The following table gives the lattice parameter b, density, lattice parameter a and formation energy of 7 crystals of space group Pmm2 that contain selenium. Every value in it was calculated with optB88-vdW in CP2K.

| crystal | b (Å) | density (g/cm³) | a (Å) | formation energy (eV/atom) |
|---|---|---|---|---|
| TaW2MoSe8 | 13.21 | 8.09 | 3.383 | -0.6341 |
| NbW3Se8 | 13.23 | 8.09 | 3.382 | -0.6129 |
| TaNbW2Se8 | 13.22 | 7.91 | 3.414 | -0.6852 |
| TaNbWMoSe8 | 13.21 | 7.35 | 3.419 | -0.7148 |
| ReMo3Se8 | 13.24 | 7.18 | 3.330 | -0.5127 |
| TaNbMo2Se8 | 13.19 | 6.79 | 3.423 | -0.7397 |
| TiWMo2Se8 | 13.11 | 6.74 | 3.374 | -0.6986 |

On the whole, crystals with a higher formation energy have a smaller lattice parameter a, though the rule is not strict. Compare TaW2MoSe8 and TiWMo2Se8. The formation energy is -0.6341 eV/atom for TaW2MoSe8 and -0.6986 eV/atom for TiWMo2Se8, the lattice parameter a 3.383 Å and 3.374 Å. Here the crystal with the higher formation energy has the larger lattice parameter a, contrary to the trend. Of the crystals in the table, 4 contain tantalum. Their mean lattice parameter a is 3.410 Å, against 3.362 Å for the remaining ones. I find the largest lattice parameter a for TaNbMo2Se8, at 3.423 Å, and the smallest for ReMo3Se8, at 3.330 Å.